Here we list 15 films with (100) faces together with their mean nearest-neighbour distance and surface energy. The values are results of PET-OMAD-S calculations that we run in UPET.

\begin{tabular}{lrrrr}
\hline
crystal & crystal structure & film & mean nearest-neighbour distance (Å) & surface energy (J/m²) \\
\hline
TiSnAs2Te2(100) & Imm2 & 5.5 Å & 2.68 & 0.4 \\
SrCaSi(100) & Pnma & 8.1 Å & 3.09 & 0.6 \\
SrCu2Sb2(100) & P4/nmm & 9.1 Å & 2.70 & 0.6 \\
NbMo(100) & Cmmm & 9.7 Å & 2.68 & 3.1 \\
ZrHfN2(100) & Pmmn & 7.9 Å & 2.14 & 2.5 \\
Ga3In2P5(100) & Imm2 & 8.0 Å & 2.37 & 0.8 \\
Sc2GeTe2Se2(100) & Imm2 & 8.6 Å & 2.66 & 0.3 \\
NbWMoSi6(100) & Fmm2 & 4.6 Å & 2.52 & 2.1 \\
Al2Ga(100) & C2/m & 21.0 Å & 2.83 & 0.7 \\
SrCu2SiS4(100) & I-42m & 15.3 Å & 2.27 & 0.4 \\
Ti2AlPt2As(100) & Pmn2\_1 & 3.9 Å & 2.50 & 1.6 \\
Ga2InAs3(100) & I-4m2 & 8.3 Å & 2.48 & 0.6 \\
InPd2(100) & Pnma & 8.4 Å & 2.69 & 1.4 \\
Y2AlSi2(100) & Immm & 6.1 Å & 2.66 & 1.5 \\
AuRhPb4(100) & I422 & 10.4 Å & 2.81 & 0.5 \\
\hline
\end{tabular}

At the top of the range for mean nearest-neighbour distance stands SrCaSi(100) with 3.09 Å. At the bottom stands ZrHfN2(100) with 2.14 Å. The surface energy does not follow the mean nearest-neighbour distance in any clear way here.